**Values of lattice parameter a, band gap and formation energy in crystals of space group R3**

Here are 17 crystals of space group R3 with their lattice parameter a, band gap and formation energy. The values were calculated with revPBE, using SIESTA. The mean atomic mass is fixed by the formula, so it is not something the calculations produced. Calculations of this sort don't establish that each crystal can be made, and some of them exist only on paper.

\begin{tabular}{lrrrr}
\hline
crystal & a (Å) & band gap (eV) & mean atomic mass (u) & formation energy (eV/atom) \\
\hline
BaCo2SbAsO8 & 5.16 & 0.000 & 44.61 & -1.2762 \\
Co3IrSi4 & 6.43 & 0.000 & 60.17 & -0.5461 \\
BaCo2AsPO8 & 4.95 & 0.000 & 37.62 & -1.6341 \\
Ni4Si3Ge & 6.47 & 0.000 & 48.96 & -0.2965 \\
Co4Si3Ge & 6.35 & 0.000 & 49.08 & -0.4235 \\
Ru4Si3Ge & 6.76 & 0.167 & 70.15 & -0.5034 \\
Li2NbBiO6 & 5.38 & 0.903 & 41.18 & -1.7253 \\
Ga3InO6 & 5.26 & 1.589 & 42.00 & -1.5614 \\
AlGaIn2O6 & 5.32 & 1.749 & 42.23 & -1.7682 \\
LuGa3O6 & 5.28 & 2.341 & 48.01 & -2.0429 \\
Li2NbVO6 & 5.18 & 2.578 & 25.37 & -2.3694 \\
Na2TaNbO6 & 5.60 & 2.601 & 41.58 & -2.5286 \\
KLiTa2O6 & 5.65 & 2.673 & 50.39 & -2.6519 \\
AlGa3O6 & 5.05 & 2.760 & 33.21 & -1.9325 \\
ScGa3O6 & 5.19 & 2.840 & 35.01 & -2.0737 \\
NaLiTaNbO6 & 5.45 & 3.126 & 39.98 & -2.5410 \\
Li2TaNbO6 & 5.26 & 3.408 & 38.37 & -2.5751 \\
\hline
\end{tabular}

As a rough guide, the crystals whose band gap is larger are mostly the ones whose formation energy is lower. Compare Ru4Si3Ge with BaCo2AsPO8: the band gap is 0.167 eV for Ru4Si3Ge and 0.000 eV for BaCo2AsPO8, so Ru4Si3Ge has the larger band gap. Even so, its formation energy of −0.5034 eV/atom is higher than the −1.6341 eV/atom of BaCo2AsPO8. The 4 crystals that contain cobalt have a mean band gap of 0.000 eV, the others one of 2.057 eV.